## The ionisation energy and band gap of films with (11-20) faces that contain phosphorus

For 9 films with (11-20) faces that contain phosphorus, the following table gives the ionisation energy and band gap as calculated with PBE in GPAW 26.7.0. Before these calculations, all structures were relaxed with LDA.

| crystal | crystal structure | film | ionisation energy (eV) | band gap (eV) |
|---|---|---|---|---|
| Ga4BiSbP2(11-20) | – | 8 Å, Bi at the surface | 4.575 | 0.834 |
| GaBP2(11-20) | R3m | 3.5 Å | 5.473 | 1.594 |
| In3AsP2(11-20) | P3m1 | 8.3 Å | 5.021 | 1.295 |
| Ga3SbP2(11-20) | P3m1 | 4.0 Å | 5.282 | 1.645 |
| InCuPI(11-20) | R3m | 6.2 Å | 4.959 | 0.755 |
| Ga2SbP(11-20) | – | 8 Å, Sb at the surface | 4.856 | 0.878 |
| Ga4SbAsP2(11-20) | – | 8 Å, As at the surface | 5.014 | 0.971 |
| Al2Ga2In2As5P(11-20) | – | 8 Å, P at the surface | 5.062 | 1.157 |
| Ga3AsP2(11-20) | P3m1 | 3.9 Å | 5.440 | 1.754 |

Of all the crystals in the table, GaBP2(11-20) has the highest ionisation energy at 5.473 eV, while Ga4BiSbP2(11-20) has the lowest ionisation energy at 4.575 eV. As a rule of thumb, the band gap tends to be larger where the ionisation energy is higher. There are exceptions. Not all crystals follow this pattern. The ionisation energy is higher for GaBP2(11-20) (5.473 eV) than for Ga3SbP2(11-20) (5.282 eV), whereas the band gap of GaBP2(11-20) (1.594 eV) is smaller than that of Ga3SbP2(11-20) (1.645 eV). The mean ionisation energy is 4.932 eV among the 4 crystals that contain antimony, compared with 5.191 eV among the rest.